Using PBE+U in VASP, we calculate the net spin moment per atom and volume per atom for each of 11 crystals of three elements. The table shows the values.

| crystal | structure | net moment per atom (μB) | volume per atom (Å³) |
|---|---|---|---|
| GdZn2Al | R-3m | 0.000 | 19.6 |
| Eu3Fe2Sn3 | Cmcm | 1.984 | 26.8 |
| CrAl3O6 | R3 | 0.000 | 9.1 |
| EuRh6Ge4 | P-6m2 | 0.632 | 16.1 |
| Ti2CoO4 | spinel | 0.189 | 11.1 |
| VCr3F12 | I4/mmm | 0.313 | 14.8 |
| EuZnBr4 | I4_1/a | 1.167 | 31.0 |
| CoP2O4 | P4_2/mbc | 0.000 | 13.6 |
| MnRh3O6 | Cmmm | 0.450 | 11.3 |
| Eu3Co6Sn5 | Immm | 1.133 | 20.2 |
| Nb2VO7 | Cm | 0.100 | 13.9 |

We see volume per atom and net spin moment per atom move together in most rows: a crystal with a larger volume per atom usually has a larger net spin moment per atom. GdZn2Al and MnRh3O6 go against this tendency: GdZn2Al has the larger volume per atom (19.6 Å³ against 11.3 Å³), yet its net spin moment per atom is smaller, 0.000 μB against 0.450 μB. Averaged over the 4 crystals that contain europium, the net spin moment per atom is 1.229 μB, against 0.150 μB for the remaining crystals.